We calculated the maximum atomic spin moment and maximum gap near the Fermi level for 11 point defects in crystals that contain chlorine with r2SCAN in the unnamed plane-wave code, and the results are listed below. A different method, PBEsol, was used earlier to relax the crystal structures.

| crystal | crystal structure | defect | max. spin moment of an atom (μB) | max. gap near the Fermi level (eV) |
|---|---|---|---|---|
| Cs3Rb3IBr2Cl3 | Cmm2 | Cl vacancy (next to 2 Br, 4 Cl, 4 Cs and 4 Rb), cell of 35 atoms | 0.020 | 3.628 |
| Ag5PS4Cl2 | Amm2 | Sb-doped, cell of 36 atoms | 0.161 | 0.676 |
| K3I2Cl | C2/m | I vacancy, +2.4% biaxial strain in the (11-20) plane, cell of 23 atoms | 0.018 | 3.266 |
| K4Br3Cl | Im-3m | Br vacancy, cell of 31 atoms | 0.015 | 3.940 |
| Cd2H2BrClO2 | P3m1 | 11.1% S | 0.450 | 1.777 |
| LuYCl6 | – | Te-doped, sheet, cell of 32 atoms | 0.522 | 2.579 |
| Cs2AlAgCl6 | Fm-3m | Ag vacancy, cell of 39 atoms | 0.145 | 3.263 |
| MnH4Cl2O2 | C2/m | Al-doped, cell of 36 atoms | 3.929 | 1.702 |
| Na6MnCl8 | Fm-3m | Cl vacancy (5-fold site), cell of 29 atoms | 4.441 | 1.921 |
| Sr2CrClO4 | Pbcm | Br-doped, cell of 32 atoms | 0.746 | 1.969 |
| KClO3 | P2_1/m | Cl vacancy, cell of 39 atoms | 0.299 | 2.686 |

The largest maximum gap near the Fermi level belongs to the Br vacancy in K4Br3Cl (3.940 eV), and the smallest to Sb-doped Ag5PS4Cl2 (0.676 eV). The maximum atomic spin moment and the maximum gap near the Fermi level tend to move in opposite directions: where the maximum atomic spin moment is larger, the maximum gap near the Fermi level is mostly smaller. The trend is not followed by Br-doped Sr2CrClO4 and Sb-doped Ag5PS4Cl2. The maximum atomic spin moment of Br-doped Sr2CrClO4 is larger (0.746 μB, against 0.161 μB for Sb-doped Ag5PS4Cl2), while the maximum gap near the Fermi level of Br-doped Sr2CrClO4, at 1.969 eV, is larger than the 0.676 eV of Sb-doped Ag5PS4Cl2.